# Overview of band gap and effective electron mass in crystals of space group Pm

This table collects calculated band gap and effective electron mass for 13 crystals of space group Pm. The calculations used PW91 and were carried out in GPAW. All structures had previously been relaxed with PBEsol. PW91 usually gives band gaps that are smaller than measured values.

```
crystal	band gap (eV)	electron mass (mₑ)
Mg7CdTe2Se2S4	1.6	0.213
Si3GeSn2N8	1.9	0.327
Al4Ga2Sb3P3	0.4	0.162
Al4Ga2Sb3As3	0.5	0.063
Na2Li2ScNbN4	1.0	0.439
Mg2Cd2TeSeS2	0.9	0.171
Al4Ga2Sb3AsP2	0.4	0.110
Al4Ga2Sb3As2P	0.4	0.087
MgCd7Te2Se2S4	0.4	0.102
Al4Ga4As5P3	1.1	0.151
Mg4ZnCdAs4	0.5	0.056
MgSn3O4	1.0	0.930
Mg4TeSeS2	1.7	0.227
```

The effective electron mass mostly increases along with the band gap, with some exceptions. Compare Al4Ga2Sb3As3 and Al4Ga2Sb3P3: the band gap is 0.5 eV for Al4Ga2Sb3As3 and 0.4 eV for Al4Ga2Sb3P3, so Al4Ga2Sb3As3 has the larger band gap. Its effective electron mass is nevertheless smaller, at 0.063 mₑ against 0.162 mₑ. The tendency also fails for Mg4ZnCdAs4 relative to Al4Ga2Sb3AsP2. The band gap of Mg4ZnCdAs4 is larger (0.5 eV compared with 0.4 eV), whereas its effective electron mass is smaller, with 0.056 mₑ compared with 0.110 mₑ. A mean band gap of 0.4 eV is found for the 4 crystals that contain antimony. The other crystals average 1.1 eV.